The elastic constant C11 and elastic constant C33 of 13 crystals of space group R-3m were computed with UPET, using PET-OMat-S, and are shown in the following table.

```
crystal       C11 (GPa)  C33 (GPa)
TaNbW2Mo4         380.0        369
Al2AsP            155.4        156
Cr7W6             351.9        378
MnRu3             311.9        370
Be2GaCo4Ge        344.3        361
CdNiO2            248.4        256
LuTlTe2            56.4         50
Ca10As5Br4Cl       64.7         47
Ta6V7             246.2        275
Ga2AsP            125.4        106
TaB2              500.3        492
La2AlAg5           52.8         95
Mg3ZnC4N8         128.7        353
```

As a rule, the elastic constant C33 is higher where the elastic constant C11 is higher, though the rule is not strict. Compare CdNiO2 with Mg3ZnC4N8. The elastic constant C11 of CdNiO2 is higher (248.4 GPa against 128.7 GPa), while its elastic constant C33 is lower (256 GPa against 353 GPa), contrary to the tendency. The highest elastic constant C33 in the table belongs to TaB2, at 492 GPa. The lowest belongs to Ca10As5Br4Cl, at 47 GPa. If we separate the 3 crystals that contain arsenic from the rest, their mean elastic constant C33 is 103 GPa, against 300 GPa for the rest.

These calculations say nothing about whether all of the crystals can be made, and several of them exist only on paper.